The change in volume per atom and distance to the site's neighbours tabulated here were calculated for 10 point defects in crystals that contain chlorine. The calculations used SevenNet-0+D3(BJ) and were run in SevenNet.

```json
[
  {"crystal": "Na4BrCl3", "crystal structure": "Immm", "defect": "8.33% Se, −0.75% biaxial strain in the (100) plane", "change in volume (%)": 0.897, "mean distance to neighbours (Å)": 2.871},
  {"crystal": "CsMgCl3", "crystal structure": "P6_3/mmc", "defect": "S-doped, cell of 30 atoms", "change in volume (%)": 0.685, "mean distance to neighbours (Å)": 2.505},
  {"crystal": "TiAsCl", "crystal structure": "P3m1", "defect": "11.1% S, −1% biaxial strain in the (0001) plane", "change in volume (%)": 0.674, "mean distance to neighbours (Å)": 2.417},
  {"crystal": "RbNiCl3", "crystal structure": "P6_3/mmc", "defect": "Li-doped, cell of 30 atoms", "change in volume (%)": 0.330, "mean distance to neighbours (Å)": 2.527},
  {"crystal": "K4BrCl3", "crystal structure": "R-3m", "defect": "S-doped, cell of 32 atoms", "change in volume (%)": 0.113, "mean distance to neighbours (Å)": 3.144},
  {"crystal": "Cs3P2Cl9", "crystal structure": "P-3m1", "defect": "Zn-doped, cell of 28 atoms", "change in volume (%)": -0.107, "mean distance to neighbours (Å)": 2.192},
  {"crystal": "MgCl2", "crystal structure": "R-3m", "defect": "12.5% Se, +2% biaxial strain in the (0001) plane", "change in volume (%)": -0.677, "mean distance to neighbours (Å)": 2.698},
  {"crystal": "CdCl2", "crystal structure": "R-3m", "defect": "Al-doped, cell of 36 atoms", "change in volume (%)": -0.965, "mean distance to neighbours (Å)": 2.360},
  {"crystal": "MgZnCl4", "crystal structure": "P-4m2", "defect": "Al-doped, cell of 24 atoms", "change in volume (%)": -0.997, "mean distance to neighbours (Å)": 2.169},
  {"crystal": "SbI3Cl8", "crystal structure": "P-1", "defect": "O-doped, cell of 36 atoms", "change in volume (%)": -1.222, "mean distance to neighbours (Å)": 1.830}
]
```

The largest distance to the site's neighbours in the table belongs to S-doped K4BrCl3 (3.144 Å). The smallest distance to the site's neighbours belongs to O-doped SbI3Cl8 (1.830 Å). On balance, a larger distance to the site's neighbours goes with a larger change in volume per atom in this set. One departure from the trend involves S-doped K4BrCl3 and S-doped CsMgCl3. The distance to the site's neighbours is 3.144 Å for S-doped K4BrCl3 and 2.505 Å for S-doped CsMgCl3, whereas the change in volume per atom is 0.113 % and 0.685 % respectively, so the change in volume per atom of S-doped K4BrCl3 is smaller despite its larger distance to the site's neighbours. In the same way, although the distance to the site's neighbours of MgCl2 with 12.5% Se (2.698 Å) is larger than that of TiAsCl with 11.1% S (2.417 Å), the change in volume per atom of MgCl2 with 12.5% Se (−0.677 %) is smaller than that of TiAsCl with 11.1% S (0.674 %). Although the distance to the site's neighbours of Zn-doped Cs3P2Cl9 (2.192 Å) is close to that of Al-doped MgZnCl4 (2.169 Å), their changes in volume per atom differ markedly: −0.107 % against −0.997 %.